**Results for crystals of three elements: volume per atom, shear modulus and minimum optical phonon frequency**

MACE-MPA-0 calculations in MACE gave the volume per atom, shear modulus and minimum optical phonon frequency listed here for 8 crystals of three elements.

| crystal | volume per atom (Å³) | shear modulus (GPa) | min. optical phonon at Γ (cm⁻¹) |
|---|---|---|---|
| VW2Si6 (C2/m) | 13.3 | 170 | 137 |
| FeNi2Pt (C2/m) | 12.6 | 79 | 108 |
| TaSiSb (P4/nmm) | 18.3 | 99 | 89 |
| Co2RhRu (R-3m) | 12.8 | 128 | 85 |
| Ba2SrSi6 (C2/m) | 24.8 | 30 | 69 |
| AlInPt6 (P4/mmm) | 15.9 | 65 | 67 |
| Zn2CoTe3 (Imm2) | 28.2 | 20 | 52 |
| SnSiO4 (F-43m) | 22.9 | 25 | -132 |

The highest shear modulus was found for VW2Si6, at 170 GPa. The lowest shear modulus was that of Zn2CoTe3, at 20 GPa. On the whole, a higher minimum optical phonon frequency went with a higher shear modulus in this table. Against this tendency, FeNi2Pt had a higher minimum optical phonon frequency than Co2RhRu (108 cm⁻¹ and 85 cm⁻¹) but a lower shear modulus (79 GPa and 128 GPa). Phonon frequencies below zero in this table were imaginary frequencies written with a minus sign. They indicated that the structure, in the form computed, was not stable.